**A table of distance to the site's neighbours and change in volume per atom for point defects in crystals that contain gallium**

For 10 point defects in crystals that contain gallium the table gives distance to the site's neighbours and change in volume per atom, each value calculated at the MACE-MPA-0+D3(BJ) level with MACE.

| crystal | crystal structure | defect | mean distance to neighbours (Å) | change in volume (%) |
|---|---|---|---|---|
| Ga2AsP | R3m | 25% S | 2.4707 | 0.212 |
| Al2Ga4InSb7 | Cm | Mg-doped, cell of 28 atoms | 2.7629 | 1.044 |
| GaInSbAs | Pm | 25% S | 2.5328 | -3.249 |
| AlGaIn2P4 | Pm | 25% Si | 2.5117 | 1.833 |
| Ga3InAs4 | P-43m | 25% Si | 2.4482 | -1.145 |
| Ga4Se3S | P3m1 | 6.25% Zn, +2% biaxial strain in the (0001) plane | 2.4395 | -0.031 |
| AlGaIn2Te4 | P3m1 | Si-doped, cell of 32 atoms | 2.6194 | -0.924 |
| GaInSeS | R3m | As-doped, cell of 28 atoms | 2.4429 | 0.312 |
| Ga4As3P | P-43m | S-doped, cell of 32 atoms | 2.4761 | 0.094 |
| GaInO3 | P6_3/mmc | 7.14% Al | 1.8811 | -0.486 |

If you try to line up the distances to the site's neighbours against the changes in volume per atom, no clear pattern comes out for these crystals. Averaged over the 3 crystals that contain phosphorus, the change in volume per atom is 0.713 %. For the remaining ones it is -0.640 %.